## A comparison of minimum direct gap and volume per atom in crystals that contain tantalum

Listed below are the minimum direct gap and volume per atom of 15 crystals that contain tantalum, as obtained from calculations at the PBE level with CP2K 2026.2.

```
crystal           structure  minimum direct gap (eV)  volume per atom (Å³)
KTaF6              P4_2/mcm                      6.5                  17.8
Ta3NbO10               Amm2                      2.7                  17.4
Ta3SbO10               Amm2                      2.8                  17.4
TaO2F                P4/mmm                      2.6                  15.2
LiTaO3                 Cmcm                      3.9                  14.3
CsLiTa2O6               R3m                      3.1                  13.7
TaAsO4                 Pnna                      2.7                  13.6
CsNaTa2O6            P4/mmm                      2.2                  13.2
LaLuTa2O8                C2                      4.3                  13.1
KTaO3                  Amm2                      3.1                  12.9
LiTaO3     cubic perovskite                      3.3                  12.2
Ta2CuAgO6               R32                      0.7                  11.7
YTaSi2O8              I-4m2                      3.5                  11.2
TaNbAl2O8              Immm                      1.6                  10.6
Li5TaO5                C2/m                      4.1                   9.9
```

The largest volume per atom in the table belongs to KTaF6, with 17.8 Å³. At the other end of the range lies Li5TaO5, with 9.9 Å³. The data do not indicate a systematic dependence of the volume per atom on the minimum direct gap.